**Formation energy and lattice thermal conductivity at 300 K for a set of crystals of space group P-43m**

Calculated values of the formation energy and lattice thermal conductivity at 300 K follow for 8 crystals of space group P-43m. The method is PET-OMat-S, and the program is UPET.

| crystal | formation energy (eV/atom) | lattice thermal conductivity at 300 K (W/(m K)) |
|---|---|---|
| NaLi7Se4 | −1.2230 | 3 |
| Mg3ZnSe4 | −1.1074 | 13 |
| Al3GaP4 | −0.5760 | 42 |
| Al3BP4 | −0.4228 | 69 |
| AlIn3P4 | −0.3246 | 33 |
| AlB3P4 | −0.2191 | 86 |
| GaB3P4 | −0.2061 | 78 |
| Si3C5 | 0.1512 | 200 |

The formation energy ranges from −1.2230 eV/atom for NaLi7Se4 to 0.1512 eV/atom for Si3C5. A higher lattice thermal conductivity at 300 K generally goes with a higher formation energy. An exception: Al3GaP4, with a higher lattice thermal conductivity at 300 K than AlIn3P4 (42 W/(m K) against 33 W/(m K)), has a formation energy of −0.5760 eV/atom, which is lower than the −0.3246 eV/atom of AlIn3P4.